**Calculated minimum direct gap, mean nearest-neighbour distance, formation energy and maximum zone-centre phonon frequency without LO shift of crystals that contain lithium**

Below are 19 crystals that contain lithium. For each one, SIESTA calculations at the PBE level give the minimum direct gap, mean nearest-neighbour distance, formation energy and maximum zone-centre phonon frequency without LO shift shown.

| crystal | minimum direct gap (eV) | mean nearest-neighbour distance (Å) | formation energy (eV/atom) | max. phonon at Γ, no LO shift (cm⁻¹) |
|---|---|---|---|---|
| LiScF4 (R-3m) | 5.85 | 2.12 | -3.7523 | 490 |
| LiAlCl4 (P-42c) | 5.70 | 2.23 | -1.7384 | 488 |
| LiI (wurtzite) | 4.60 | 2.80 | -1.5091 | 306 |
| Li2AlGaO4 (C2/m) | 4.56 | 2.00 | -2.3675 | 632 |
| LiTaO3 (R-3) | 4.45 | 1.97 | -2.6816 | 768 |
| LiNbO3 (R-3) | 3.84 | 1.95 | -2.6191 | 760 |
| LiLaMo2O8 (I-4) | 3.31 | 1.91 | -2.5475 | 871 |
| KLi2AuO2 (I4mm) | 3.22 | 2.12 | -1.3250 | 579 |
| NaLiS (P6_3/mmc) | 3.03 | 2.60 | -1.2209 | 447 |
| Na6LiAuS4 (C2/m) | 2.75 | 2.57 | -1.0423 | 490 |
| LiNbO3 (P4mm) | 2.54 | 1.95 | -2.5693 | 765 |
| CsLiS (P6_3/mmc) | 2.36 | 2.88 | -1.2775 | 347 |
| Li2PdH4 (I4/mmm) | 2.04 | 1.82 | -0.3561 | 1871 |
| Na5LiS6 (Amm2) | 1.54 | 2.52 | -0.9678 | 444 |
| Li2TaNbS6 (R3) | 0.97 | 2.37 | -1.0375 | 449 |
| LiRuN (P6_3mc) | 0.96 | 2.08 | -0.2416 | 638 |
| Li2NiH4 (I4/mmm) | 0.70 | 1.69 | -0.2741 | 1865 |
| LiInTe2 (I4/mcm) | 0.47 | 3.01 | -0.5116 | 190 |
| LiBiO3 (R-3c) | 0.22 | 1.99 | -1.0850 | 549 |

You can see a tendency for the mean nearest-neighbour distance to be smaller where the maximum zone-centre phonon frequency without LO shift is higher. Na6LiAuS4 and Li2TaNbS6 go against the tendency. The maximum zone-centre phonon frequency without LO shift of Na6LiAuS4 is higher (490 cm⁻¹, compared with 449 cm⁻¹), and still its mean nearest-neighbour distance is larger: 2.57 Å compared with 2.37 Å. You find a further exception in LiRuN and LiBiO3. Although LiRuN has the higher maximum zone-centre phonon frequency without LO shift, 638 cm⁻¹ compared with 549 cm⁻¹ for LiBiO3, its mean nearest-neighbour distance of 2.08 Å is larger than the 1.99 Å of LiBiO3. Of all entries, Li2PdH4 shows the highest maximum zone-centre phonon frequency without LO shift (1871 cm⁻¹) and LiInTe2 the lowest (190 cm⁻¹).